**Band gaps computed for crystals of space group P3m1 that contain nitrogen**

The table lists the band gaps of 8 crystals of space group P3m1 that contain nitrogen, as calculated with PBEsol in ABINIT. All structures had been relaxed with PBE before the values were calculated. The mean atomic mass is not a calculated result but follows from the formula.

| crystal | mean atomic mass (u) | band gap (eV) |
|---|---|---|
| Cr2WMoN4 | 54.98 | 0.00 |
| Y3Al2BN6 | 34.63 | 1.63 |
| NbCrCN | 42.73 | 0.00 |
| Al2AsN | 35.72 | 0.00 |
| B2PN | 16.65 | 0.30 |
| Al2InN3 | 35.13 | 1.03 |
| NbWCN | 75.69 | 0.00 |
| AlGaInN3 | 42.26 | 0.74 |

The 4 crystals that contain aluminium have a mean band gap of 0.85 eV, the others one of 0.07 eV. Where the band gap is larger, the mean atomic mass is usually lower. This does not hold for Al2InN3 and B2PN. The band gap of Al2InN3 is larger, 1.03 eV against 0.30 eV, while its mean atomic mass is higher, 35.13 u against 16.65 u.